Comparison of density and c-axis lattice thermal conductivity at 300 K across crystals of space group P3m1

The values of density and c-axis lattice thermal conductivity at 300 K shown here for 16 crystals of space group P3m1 come from PET-MAD-S 1.6 calculations carried out in UPET 0.3.1. The mean atomic mass is not a calculated result. It follows directly from the chemical formula.

| crystal | density (g/cm³) | c-axis lattice thermal conductivity at 300 K (W/(m K)) | mean atomic mass (u) |
|---|---|---|---|
| GaIn2P3 | 4.5 | 34.1 | 65 |
| HfSiC2 | 7.3 | 60.7 | 58 |
| MgBeSe2 | 3.7 | 15.0 | 48 |
| Ga3AlN4 | 5.4 | 106.0 | 37 |
| Mg2TeSe | 3.5 | 10.1 | 64 |
| AlGa5As2P4 | 4.2 | 18.8 | 54 |
| AlB3N4 | 3.4 | 100.0 | 14 |
| Al2SbAs | 4.0 | 32.2 | 63 |
| Ga2InSb2P | 5.3 | 6.9 | 88 |
| ScGa5N6 | 5.6 | 54.5 | 40 |
| ZnBeTeSe | 5.1 | 17.2 | 70 |
| AlGa2InP4 | 3.9 | 27.4 | 51 |
| MgGeN2 | 4.3 | 43.9 | 31 |
| Al3Ga3AsP5 | 3.5 | 31.8 | 43 |
| ZnCd2Te3 | 5.7 | 4.2 | 112 |
| ZnCd2S3 | 4.6 | 7.3 | 64 |

Ga3AlN4 has the highest c-axis lattice thermal conductivity at 300 K in the table, at 106.0 W/(m K), while ZnCd2Te3 has the lowest c-axis lattice thermal conductivity at 300 K, at 4.2 W/(m K). There is a general tendency here: where the mean atomic mass is higher, the c-axis lattice thermal conductivity at 300 K is usually lower. One exception is GaIn2P3 against MgBeSe2: GaIn2P3 has the higher mean atomic mass (65 u against 48 u), yet its c-axis lattice thermal conductivity at 300 K is higher, at 34.1 W/(m K) compared with 15.0 W/(m K). The same happens with HfSiC2 and Al3Ga3AsP5: HfSiC2 has the higher mean atomic mass (58 u vs 43 u), while its c-axis lattice thermal conductivity at 300 K (60.7 W/(m K)) is higher than that of Al3Ga3AsP5 (31.8 W/(m K)). Averaged over the 4 entries that contain nitrogen, the c-axis lattice thermal conductivity at 300 K comes to 76.1 W/(m K), against 22.1 W/(m K) for the remaining crystals.